Computed lattice parameter a, formation energy, band gap and density for crystals of space group P3m1 that contain chlorine

The table below lists the lattice parameter a, formation energy, band gap and density of 8 crystals of space group P3m1 that contain chlorine, all calculated with r2SCAN in GPAW.

```
crystal    a (Å)  formation energy (eV/atom)  band gap (eV)  density (g/cm³)
Hg2PCl      4.33                       -0.21           0.00             6.71
Ag2BrCl     4.38                       -0.54           1.53             4.79
Cu2BrCl     3.89                       -0.48           0.89             4.77
Cd2PCl      4.32                       -0.49           0.00             4.34
NaAgCl2     3.96                       -1.36           2.55             3.87
Zn2PCl      3.95                       -0.59           0.00             3.64
Sr2IBr2Cl   5.16                       -2.29           3.56             2.94
Li2BrCl     4.04                       -1.94           5.77             2.34
```

We find no clear relation between the band gap and the lattice parameter a in this table. Sr2IBr2Cl has the largest lattice parameter a in the table, at 5.16 Å, and Cu2BrCl has the smallest lattice parameter a, at 3.89 Å.